For 9 crystals that contain titanium, the c-axis product of resistivity and mean free path, c-axis phonon-limited resistivity at 300 K and c-axis Drude plasma energy were calculated with PBEsol, using the unnamed plane-wave code. The values are collected below.

| crystal | structure | c-axis product of resistivity and mean free path (×10⁻¹⁶ Ω m²) | c-axis phonon-limited resistivity at 300 K (μΩ cm) | c-axis Drude plasma energy (eV) |
|---|---|---|---|---|
| TiN | P6_3/mmc | 6.99 | 11.45 | 6.3 |
| TiN | NiAs type | 6.38 | 11.83 | 5.7 |
| Ti2N | rutile | 7.42 | 12.30 | 5.1 |
| Ti3CN2 | P-3m1 | 7.50 | 13.84 | 6.7 |
| TiVN | P4/nmm | 17.63 | 21.07 | 3.7 |
| Ti3Cu2Mo | P-3m1 | 9.86 | 41.10 | 3.8 |
| Ti3MoGe2 | P-3m1 | 10.37 | 45.77 | 4.2 |
| Ti3MoSi2 | P-3m1 | 10.52 | 47.94 | 3.9 |
| TiVAs | P4/nmm | 21.98 | 129.48 | 2.1 |

Sorting by c-axis phonon-limited resistivity at 300 K roughly sorts by c-axis product of resistivity and mean free path as well, in the same direction. Ti3MoGe2 and TiVN go the other way. Although the c-axis phonon-limited resistivity at 300 K of Ti3MoGe2 is higher (45.77 μΩ cm versus 21.07 μΩ cm), its c-axis product of resistivity and mean free path of 10.37 ×10⁻¹⁶ Ω m² is smaller than the 17.63 ×10⁻¹⁶ Ω m² found for TiVN. Averaged over the 5 crystals that contain nitrogen, the c-axis phonon-limited resistivity at 300 K is 14.10 μΩ cm. Over the rest it is 66.07 μΩ cm. No crystal here has a c-axis phonon-limited resistivity at 300 K above that of TiVAs, which is 129.48 μΩ cm, and none has one below that of TiN (P6_3/mmc), which is 11.45 μΩ cm.